**A table of effective hole mass, minimum direct gap and effective electron mass for crystals that contain lead**

We begin with a table of 13 crystals that contain lead and their effective hole mass, minimum direct gap and effective electron mass. The values come from calculations with SCAN, carried out in VASP 6.6.1. Before these calculations, the structures had been relaxed with another method, r2SCAN. We should keep in mind that the mean atomic mass is taken from the formula. It is not a calculated result.

\begin{tabular}{lrrrrr}
\hline
crystal & structure & hole mass (mₑ) & minimum direct gap (eV) & mean atomic mass (u) & electron mass (mₑ) \\
\hline
HfSi3PbO9 & P-6c2 & 1.1 & 4.1 & 43.85 & 1.607 \\
SiGePbO6 & P2 & 2.9 & 2.1 & 44.88 & 0.661 \\
Si2GePbO8 & P3m1 & 2.3 & 1.3 & 38.67 & 0.609 \\
Pb5TeSe2S2 & I-4m2 & 0.3 & 0.7 & 138.57 & 0.568 \\
Mg2PbS3 & P-3m1 & 0.4 & 2.4 & 58.66 & 0.425 \\
Ca2PbO4 & Pbam & 1.8 & 2.1 & 50.19 & 0.388 \\
Sn9Pb3O16 & C222 & 0.9 & 0.5 & 69.50 & 0.294 \\
MgZn2PbTe4 & P-4m2 & 0.7 & 1.6 & 109.08 & 0.246 \\
Cd2PbS3 & P-3m1 & 0.5 & 1.7 & 88.03 & 0.232 \\
Sr2TiPbO6 & P4/mmm & 0.5 & 1.4 & 52.63 & 0.215 \\
MgPb2TeSe2 & I4/mmm & 0.3 & 1.3 & 120.71 & 0.195 \\
CdPbTeS & R3m & 0.4 & 1.1 & 119.82 & 0.188 \\
Ge3PbO8 & C2/m & 1.4 & 0.8 & 46.09 & 0.181 \\
\hline
\end{tabular}

The effective hole mass and the mean atomic mass tend to move in opposite directions: where the effective hole mass is larger, the mean atomic mass is mostly lower. MgZn2PbTe4 and Mg2PbS3 are one example that goes against this tendency. MgZn2PbTe4 has the larger effective hole mass (0.7 mₑ against 0.4 mₑ), but its mean atomic mass is higher: 109.08 u against 58.66 u. The 3 crystals that contain germanium have a mean effective hole mass of 2.2 mₑ, while the others average 0.7 mₑ.